### Crystals of space group Cmmm that contain fluorine: lattice parameter a, maximum zone-centre phonon frequency without LO shift, minimum optical phonon frequency and lattice parameter b

The table lists lattice parameter a, maximum zone-centre phonon frequency without LO shift, minimum optical phonon frequency and lattice parameter b for 8 crystals of space group Cmmm that contain fluorine, calculated with MACE-MPA-0 in MACE.

| crystal | a (Å) | max. phonon at Γ, no LO shift (cm⁻¹) | min. optical phonon at Γ (cm⁻¹) | b (Å) |
|---|---|---|---|---|
| CrCoCl2F2 | 6.824 | 361 | 107.31 | 8.310 |
| MgCrF4 | 6.677 | 473 | -196.48 | 6.819 |
| Mg3CoF8 | 6.660 | 486 | 96.80 | 6.659 |
| MgPdF4 | 6.939 | 483 | 64.02 | 6.897 |
| VBiN2F2 | 6.707 | 733 | -150.36 | 7.530 |
| Mg3FeF8 | 6.676 | 476 | 95.23 | 6.694 |
| MgNiF4 | 6.648 | 501 | 82.52 | 6.646 |
| CoNiF4 | 6.728 | 447 | 65.60 | 6.715 |

A larger lattice parameter b is mostly found in crystals whose lattice parameter a is larger. Compare MgPdF4 and CrCoCl2F2: the lattice parameter a is larger for MgPdF4 (6.939 Å, against 6.824 Å), but the lattice parameter b is smaller (6.897 Å, against 8.310 Å). MgPdF4 has the largest lattice parameter a in the table, 6.939 Å, and MgNiF4 the smallest, 6.648 Å. The table lists imaginary phonon frequencies as negative numbers. Any negative value shows that this form of the structure is not stable.